## Calculated elastic constant C11 and c-axis Drude plasma energy for crystals of three elements

The following elastic constant C11 and c-axis Drude plasma energy of 10 crystals of three elements were calculated with the unnamed plane-wave code at the PBEsol level.

| crystal | structure | C11 (GPa) | c-axis Drude plasma energy (eV) |
|---|---|---|---|
| AgPdSn2 | P-3m1 | 111.72 | 5.9 |
| Nb2AsP | P-6m2 | 263.01 | 2.6 |
| TiNbN2 | R3m | 301.02 | 4.7 |
| ZrRu2Si2 | I4/mmm | 306.40 | 5.9 |
| AlCuIr | P3m1 | 331.97 | 5.0 |
| LaZrN2 | R-3m | 334.23 | 5.5 |
| MoSiGe | I4mm | 379.78 | 2.6 |
| Ti2TaRu3 | P4/mmm | 394.57 | 3.7 |
| Ta2RuN3 | P-62m | 448.65 | 5.1 |
| HfNb2C3 | P-3m1 | 562.19 | 5.1 |

In this set, elastic constants C11 and c-axis Drude plasma energies vary without any clear connection.